### Tabulated ionisation energy and band gap for films that contain oxygen

The ionisation energy and band gap of 9 films that contain oxygen were calculated with r2SCAN by means of VASP. The values are reported in the table below.

```
crystal      crystal structure    film  ionisation energy (eV)  band gap (eV)
ZrO2(100)                 C2/m  12.6 Å                   7.439          4.794
MgO(001)             rock salt   6.3 Å                   5.448          4.152
BaO2(110)               I4/mmm  13.3 Å                   3.359          2.790
HfTiO4(100)               Pmma   5.8 Å                   6.780          2.715
ZrGeO4(010)               Cmmm   6.7 Å                   7.816          2.367
SnSiO4(010)               Cmmm   6.4 Å                   7.843          2.307
YCrO3(001)                Pnma   5.2 Å                   4.728          1.405
WO3(11-20)              P6/mmm  12.4 Å                   7.308          1.038
CdO(001)             rock salt  16.5 Å                   5.001          0.162
```

The ionisation energy ranges from 3.359 eV for BaO2(110) to 7.843 eV for SnSiO4(010). When the entries are compared, no systematic connection is found between the ionisation energy and the band gap. The crystals ZrO2(100) and WO3(11-20) have nearly the same ionisation energy (7.439 eV and 7.308 eV), yet their band gaps differ clearly (4.794 eV and 1.038 eV).